### Calculated band gap, electron affinity and ionisation energy for films with (11-20) faces

Below are calculated values of the band gap, electron affinity and ionisation energy for 9 films with (11-20) faces, obtained with PBEsol in SIESTA. All structures were relaxed with LDA before these calculations.

```
crystal,crystal structure,film,band gap (eV),electron affinity (eV),ionisation energy (eV)
GaInSbAs(11-20),P3m1,6.4 Å,0.36,4.49,4.85
CdPbTe2(11-20),R-3m,8.7 Å,0.47,4.19,4.66
SiGe2C(11-20),R3m,3.5 Å,0.72,4.05,4.77
BaCa2Sb2(11-20),P-3m1,10.2 Å,1.41,1.94,3.35
CdHgTeSe(11-20),P3m1,6.6 Å,1.64,3.77,5.41
In4As3N(11-20),R3m,4.1 Å,1.70,3.49,5.18
GaP(11-20),wurtzite,7.6 Å,1.71,3.76,5.47
Zn5TeSe4(11-20),R3m,6.0 Å,1.93,3.68,5.61
KScO2(11-20),R-3m,4.8 Å,2.67,0.70,3.37
```

On the whole, crystals with a larger band gap tend to have a smaller electron affinity, although the trend is not without exceptions. GaP(11-20) and BaCa2Sb2(11-20) go against this tendency: with a band gap of 1.71 eV, GaP(11-20) exceeds BaCa2Sb2(11-20) (1.41 eV) in this respect, yet its electron affinity, 3.76 eV, is larger than that of BaCa2Sb2(11-20), 1.94 eV. Across the table, the band gap ranges from 0.36 eV for GaInSbAs(11-20) to 2.67 eV for KScO2(11-20).